The table below lists the minimum direct gaps of 6 crystals of space group Pmm2, calculated with r2SCAN+rVV10 in VASP. The structures were not relaxed with the method used for these calculations. They come from an earlier relaxation with r2SCAN+D3(BJ). Unlike the other columns, the mean atomic mass comes from the formula alone, not from the calculations.

| crystal | mean atomic mass (u) | minimum direct gap (eV) |
|---|---|---|
| W3MoTe2Se6 | 115 | 0.914 |
| WMo3Se2S6 | 68 | 1.404 |
| Al4B4AsN7 | 20 | 1.558 |
| WMo3S8 | 61 | 1.662 |
| MgSn5O6 | 59 | 1.774 |
| Al4B4PN7 | 18 | 1.945 |

Al4B4PN7 has the largest minimum direct gap in the set, at 1.945 eV, while the smallest minimum direct gap belongs to W3MoTe2Se6, at 0.914 eV. In this set, a higher mean atomic mass generally comes with a smaller minimum direct gap, although the relation is not strict. The rule does not hold for every pair. Although WMo3S8 has the higher mean atomic mass (61 u, compared with 20 u for Al4B4AsN7), its minimum direct gap of 1.662 eV is larger than the 1.558 eV of Al4B4AsN7. If we split the table into crystals that contain molybdenum and those that do not, the 3 in the first group have a mean minimum direct gap of 1.327 eV and the rest a mean of 1.759 eV.